**Crystals of space group Amm2 that contain selenium compared by density and volume per atom**

For 7 crystals of space group Amm2 that contain selenium, the table gives the density and volume per atom as calculated with PBE+D3(BJ) in VASP. The mean atomic mass follows from the formula alone and is not a result of the calculations.

```
crystal     mean atomic mass (u)  density (g/cm³)  volume per atom (Å³)
MgCd3Se2S2                  72.9             4.64                  26.1
Zn5CdSe6                    76.1             4.90                  25.8
ZrHf2SiSe8                  92.3             6.20                  24.7
GaAgSeS                     72.2             5.94                  20.2
Na4Au2SeC                   72.1             6.06                  19.8
Fe4Te3Se                    85.6             7.23                  19.7
Mn4TeSe3                    73.0             6.42                  18.9
```

Crystals with a higher density tend to have a smaller volume per atom, although the trend is not strict. ZrHf2SiSe8 departs from this trend: its density is higher than that of GaAgSeS (6.20 g/cm³ against 5.94 g/cm³), yet its volume per atom is larger (24.7 Å³ against 20.2 Å³). GaAgSeS has the smaller volume per atom, yet ZrHf2SiSe8 is denser. This follows from the mean atomic masses, 92.3 u for ZrHf2SiSe8 and 72.2 u for GaAgSeS: dividing mass by volume per atom gives the higher density for ZrHf2SiSe8.